This data set holds 7 films that contain caesium with their surface energy, mean nearest-neighbour distance, band gap and electron affinity, all calculated with LDA using GPAW.

| crystal | crystal structure | film | surface energy (J/m²) | mean nearest-neighbour distance (Å) | band gap (eV) | electron affinity (eV) |
|---|---|---|---|---|---|---|
| CsCl(110) | CsCl type | 14.0 Å | 0.237 | 3.411 | 4.556 | 1.115 |
| CsPbBr3(100) | I4/mcm | 7.9 Å | 0.169 | 2.952 | 2.458 | 3.705 |
| CsICl2(11-20) | R-3m | 6.0 Å | 0.132 | 2.760 | 2.168 | 4.023 |
| Cs2TeCl6(111) | Fm-3m | 17.4 Å | 0.119 | 2.745 | 2.394 | 3.714 |
| Cs2SnCl6(111) | Fm-3m | 11.5 Å | 0.124 | 2.666 | 2.587 | 4.371 |
| Cs2GeCl6(111) | Fm-3m | 17.1 Å | 0.130 | 2.557 | 1.987 | 4.694 |
| Cs2ZrF6(10-10) | P-3m1 | 21.4 Å | 0.238 | 2.199 | 6.893 | 0.742 |

The band gap was largest for Cs2ZrF6(10-10) and smallest for Cs2GeCl6(111), with values of 6.893 eV and 1.987 eV. In most pairs of crystals, the one with the larger band gap had the smaller electron affinity. Not every pair followed it. Cs2SnCl6(111) had a larger band gap than Cs2TeCl6(111) (2.587 eV against 2.394 eV), but an electron affinity of 4.371 eV, which was larger than the 3.714 eV of Cs2TeCl6(111).